**Computed volume per atom, density and minimum direct gap of selected crystals that contain titanium**

The table below lists the volume per atom, density and minimum direct gap of 20 crystals that contain titanium. All values were calculated with r2SCAN in the unnamed code.

| crystal | volume per atom (Å³) | density (g/cm³) | minimum direct gap (eV) |
|---|---|---|---|
| TiZnCuAgS4 (I-4) | 20.219 | 4.24 | 1.142 |
| CaTi2PbTeO5 (Amm2) | 17.202 | 5.32 | 0.258 |
| TiSiO4 (P2) | 16.285 | 2.38 | 4.082 |
| TiAl2Ru (F-43m) | 14.305 | 5.89 | 0.625 |
| Ba2ZrTiO6 (Fm-3m) | 13.736 | 6.16 | 2.808 |
| Zr3TiO8 (C222) | 13.599 | 4.57 | 3.401 |
| ZrHf2TiO8 (C222) | 13.437 | 6.43 | 3.434 |
| Sr2TiPbO6 (I4/m) | 13.249 | 6.60 | 2.202 |
| SrTiO3 (R-3) | 13.225 | 4.61 | 4.144 |
| Ca2TiPbO6 (P4/mmm) | 13.113 | 5.46 | 2.131 |
| Sr2HfTiO6 (Pmm2) | 13.087 | 6.31 | 3.184 |
| Sr2ZrTiO6 (Fm-3m) | 13.034 | 5.23 | 2.913 |
| PbTiO3 (cubic perovskite) | 12.186 | 8.26 | 1.924 |
| KScTi2O6 (Amm2) | 11.842 | 3.87 | 3.486 |
| Mg4HfTiO8 (C2/m) | 11.208 | 4.78 | 3.431 |
| TiGeO4 (I-4m2) | 10.975 | 4.65 | 3.057 |
| TiWO4 (P-42_1m) | 10.889 | 7.52 | 0.622 |
| ZrTiO4 (P-4m2) | 10.575 | 5.32 | 2.850 |
| Mg2TiO4 (spinel) | 10.502 | 3.62 | 5.003 |
| Ti3GeO8 (Pmmm) | 10.151 | 4.69 | 1.877 |

The volume per atom and the minimum direct gap do not appear to be related in any clear way for these crystals.